**Computed Poisson's ratio and density for a set of crystals of space group Pmc2_1 that contain oxygen**

Using MACE 0.3.16, we computed the Poisson's ratio and density of 11 crystals of space group Pmc2_1 that contain oxygen at the MACE-MPA-0 level. The results are listed in the table. Whether all of these crystals can actually be made is not something these calculations can show, and some are known only on paper.

| crystal | Poisson's ratio | density (g/cm³) |
|---|---|---|
| InAgSnO4 | 0.41 | 7.07 |
| HfVO4 | 0.40 | 4.30 |
| Mg2AgBiO4 | 0.38 | 6.35 |
| AlCoNO | 0.34 | 4.21 |
| BaSc2HfO6 | 0.32 | 6.41 |
| ZrNbO4 | 0.32 | 5.89 |
| SrSc2ZrO6 | 0.31 | 4.81 |
| ZrGeO4 | 0.30 | 5.22 |
| SrSc2HfO6 | 0.30 | 6.04 |
| TaGaO4 | 0.26 | 6.89 |
| HfWO5 | 0.25 | 5.84 |

No systematic correlation between the Poisson's ratio and the density is apparent in these data. The density ranges from 4.21 g/cm³ for AlCoNO to 7.07 g/cm³ for InAgSnO4.